**Computed maximum atomic spin moment and lattice parameter c of crystals of space group R3**

Here we have 17 crystals of space group R3, and for each of them the maximum atomic spin moment and lattice parameter c as calculated with rev-vdW-DF2. The calculations were run in VASP.

| crystal | max. spin moment of an atom (μB) | c (Å) |
|---|---|---|
| Cr2Cl3F3 | 2.84 | 15.366 |
| MnPbCl6 | 2.80 | 15.956 |
| CrCoCl6 | 2.77 | 16.947 |
| MnSiCl6 | 4.38 | 16.976 |
| TiNiCl6 | 1.39 | 17.097 |
| TiFeCl6 | 3.53 | 17.140 |
| MnGeCl6 | 4.37 | 17.188 |
| CoSnCl6 | 2.46 | 17.340 |
| NiSnCl6 | 1.42 | 17.375 |
| CrNiBr3Cl3 | 2.75 | 17.425 |
| CrRuBr3Cl3 | 2.83 | 17.481 |
| MnSnCl6 | 4.39 | 17.512 |
| CrFeBr3Cl3 | 3.70 | 17.666 |
| MnFeBr6 | 3.58 | 17.966 |
| Ni2P2Se3S3 | 0.97 | 18.960 |
| Mo2GeSnTe6 | 1.88 | 19.226 |
| TiMnI6 | 4.19 | 19.673 |

Between the maximum atomic spin moment and the lattice parameter c there is no clear relation in this table. Consider the series MnSiCl6 4.38 μB, MnGeCl6 4.37 μB, MnSnCl6 4.39 μB, MnPbCl6 2.80 μB. Only one element changes, moving down its group, and the maximum atomic spin moment does not follow a single direction. The mean maximum atomic spin moment is 1.63 μB for the 4 crystals that contain nickel and 3.36 μB for all the others. It should be said that such calculations cannot tell us whether each of these crystals can actually be made. Some are known only on paper.